Results for films with (10-10) faces: band gap and ionisation energy

This table holds calculated band gap and ionisation energy for 7 films with (10-10) faces. The calculations were done in SIESTA at the PBEsol level.

<table>
<tr><th>crystal</th><th>crystal structure</th><th>film</th><th>band gap (eV)</th><th>ionisation energy (eV)</th></tr>
<tr><td>AlP(10-10)</td><td>wurtzite</td><td>13.5 Å</td><td>1.6</td><td>5.589</td></tr>
<tr><td>Rb2LiRhCl6(10-10)</td><td>P-3m1</td><td>17.9 Å</td><td>1.6</td><td>4.999</td></tr>
<tr><td>Pb6SeS5(10-10)</td><td>P-3m1</td><td>7.3 Å</td><td>0.9</td><td>4.982</td></tr>
<tr><td>InAs(10-10)</td><td>wurtzite</td><td>11.2 Å</td><td>0.7</td><td>4.840</td></tr>
<tr><td>HgTe(10-10)</td><td>P3_221</td><td>13.0 Å</td><td>1.0</td><td>4.712</td></tr>
<tr><td>Sn(10-10)</td><td>P6_3/mmc</td><td>12.0 Å, H-capped</td><td>0.2</td><td>4.413</td></tr>
<tr><td>Ge(10-10)</td><td>P6_3/mmc</td><td>10.4 Å, H-capped</td><td>0.8</td><td>4.201</td></tr>
</table>

Crystals with a higher ionisation energy mostly have a larger band gap as well. The tendency does not hold for Pb6SeS5(10-10) and HgTe(10-10). With 4.982 eV against 4.712 eV, Pb6SeS5(10-10) has the higher ionisation energy, but with 0.9 eV against 1.0 eV, its band gap is smaller. With an ionisation energy of 4.999 eV for Rb2LiRhCl6(10-10) and 4.982 eV for Pb6SeS5(10-10), the two are almost equal in ionisation energy. Their band gap, however, differs clearly: 1.6 eV against 0.9 eV.